For each of 8 crystals that contain oxygen the table gives elastic constant C33, mean nearest-neighbour distance and density from LDA calculations run in SIESTA.

```json
[
  {"crystal": "WO2", "structure": "rutile", "C33 (GPa)": 562, "mean nearest-neighbour distance (Å)": 1.9548, "density (g/cm³)": 11.12},
  {"crystal": "SnO2", "structure": "P4_2/mnm", "C33 (GPa)": 404, "mean nearest-neighbour distance (Å)": 2.0627, "density (g/cm³)": 6.84},
  {"crystal": "BaSnO2", "structure": "P4mm", "C33 (GPa)": 63, "mean nearest-neighbour distance (Å)": 2.3259, "density (g/cm³)": 6.94},
  {"crystal": "RuO2", "structure": "rutile", "C33 (GPa)": 627, "mean nearest-neighbour distance (Å)": 1.9234, "density (g/cm³)": 7.28},
  {"crystal": "PbO", "structure": "P4/nmm", "C33 (GPa)": 21, "mean nearest-neighbour distance (Å)": 2.3237, "density (g/cm³)": 9.67},
  {"crystal": "MgBeO2", "structure": "P3m1", "C33 (GPa)": 307, "mean nearest-neighbour distance (Å)": 1.7075, "density (g/cm³)": 2.94},
  {"crystal": "In2O3", "structure": "R-3c", "C33 (GPa)": 210, "mean nearest-neighbour distance (Å)": 2.1232, "density (g/cm³)": 7.32},
  {"crystal": "IrO2", "structure": "rutile", "C33 (GPa)": 729, "mean nearest-neighbour distance (Å)": 1.9376, "density (g/cm³)": 12.06}
]
```

In this table, a higher elastic constant C33 usually comes with a smaller mean nearest-neighbour distance. Not every pair fits. Although the elastic constant C33 of WO2 is higher than that of MgBeO2 (562 GPa, 307 GPa), its mean nearest-neighbour distance, 1.9548 Å, is larger than the 1.7075 Å of MgBeO2. IrO2 has the highest elastic constant C33 in the table (729 GPa), and PbO has the lowest elastic constant C33 (21 GPa).